# Calculated bulk modulus, elastic constant C11 and effective hole mass of crystals that contain caesium

Calculations with PBEsol in GPAW 26.7.0 were carried out for 6 crystals that contain caesium, and the resulting bulk modulus, elastic constant C11 and effective hole mass are collected below.

```
crystal,bulk modulus (GPa),C11 (GPa),hole mass (mₑ)
CsCd4P3 (P4/mmm),33.9,85.50,0.196
CsInSe2 (I4/mcm),21.1,36.31,0.545
CsNaGeH6 (F-43m),21.0,31.75,1.145
CsNa2Sb (Heusler),19.1,38.85,0.205
CsGaF4 (I-4m2),17.2,35.16,5.253
Cs2NaBr3 (P-3m1),14.3,18.62,1.318
```

At the ends of the range of the effective hole mass stand CsGaF4 (5.253 mₑ) and CsCd4P3 (0.196 mₑ). A higher elastic constant C11 mostly goes with a smaller effective hole mass. One departure from this is found for CsGaF4 compared with CsNaGeH6. The elastic constant C11 is higher for CsGaF4 (35.16 GPa against 31.75 GPa), but the effective hole mass is larger (5.253 mₑ against 1.145 mₑ).